# Lattice parameter c, mean nearest-neighbour distance and density across crystals of the CdI2 type

I calculated the lattice parameter c, mean nearest-neighbour distance and density for 7 crystals of the CdI2 type with PET-MAD-S 1.6, using UPET, and put the results in the table below. The mean atomic mass isn't a calculated result. It follows directly from the formula.

```
crystal	c (Å)	mean nearest-neighbour distance (Å)	density (g/cm³)	mean atomic mass (u)
Zr2S	5.6844	2.587	5.8	71.50
V2N	4.4830	1.996	6.2	38.63
Nb2N	4.9903	2.186	8.1	66.61
Mo2N	5.1969	2.142	9.5	68.64
Cu2Rh	6.3087	2.551	10.3	76.67
Ta2N	4.9090	2.176	15.6	125.30
Rh2Ir	6.6145	2.699	15.8	132.68
```

The largest lattice parameter c here belongs to Rh2Ir, at 6.6145 Å. The smallest lattice parameter c belongs to V2N, at 4.4830 Å. Going up in lattice parameter c, the mean nearest-neighbour distance mostly goes up as well: a larger lattice parameter c tends to come with a larger mean nearest-neighbour distance.

Mo2N doesn't fit that tendency. Its lattice parameter c is larger than that of Nb2N (5.1969 Å against 4.9903 Å), yet its mean nearest-neighbour distance is smaller (2.142 Å against 2.186 Å). Averaged over the 4 crystals that contain nitrogen, the lattice parameter c is 4.8948 Å, compared with 6.2025 Å for the others.